Crystals of three elements: elastic constant C13 and elastic constant C44

For 17 crystals of three elements we calculated the elastic constant C13 and elastic constant C44 with PBE, using VASP. The results are collected in the table below.

```
crystal            C13 (GPa)  C44 (GPa)
Pb2SeS (P3m1)           11.2      11.59
Be2HgS3 (P6_3mc)        42.2      34.70
Cs2IF (R-3m)             9.1       7.82
Ta2NbC3 (I4/mmm)       118.6     168.67
InCuO2 (P6_3/mmc)       92.9      18.30
TaVN (P4/nmm)          166.5     123.41
SrLiN (P4_2/mmc)        29.4      23.61
Nb2SiN (P4/mmm)         88.1      65.00
TaSiC2 (P-4m2)         137.5      68.29
In3I2Br (P-6m2)         13.2       8.04
ZnGa2Se4 (I-4)          27.8      31.92
Sn2TeSe (R-3m)          32.5      42.67
ZnCd2Te3 (I-4m2)        31.2      20.97
ZrGeTe (P4/nmm)         40.4      47.98
NaNbO3 (P4/mbm)         62.3      81.91
ScAgS2 (R3m)            48.5      14.83
AgIO3 (P6_3)            12.1       0.33
```

At 168.67 GPa, the elastic constant C44 of Ta2NbC3 is the highest in the set. The lowest value, 0.33 GPa, belongs to AgIO3. A higher elastic constant C44 is, on the whole, accompanied by a higher elastic constant C13. Sn2TeSe and InCuO2 depart from this pattern: with 42.67 GPa against 18.30 GPa, Sn2TeSe has the higher elastic constant C44, yet its elastic constant C13 of 32.5 GPa is lower than the 92.9 GPa found for InCuO2. The mean elastic constant C44 is 120.12 GPa for the 3 crystals that contain tantalum and 29.26 GPa for those that do not.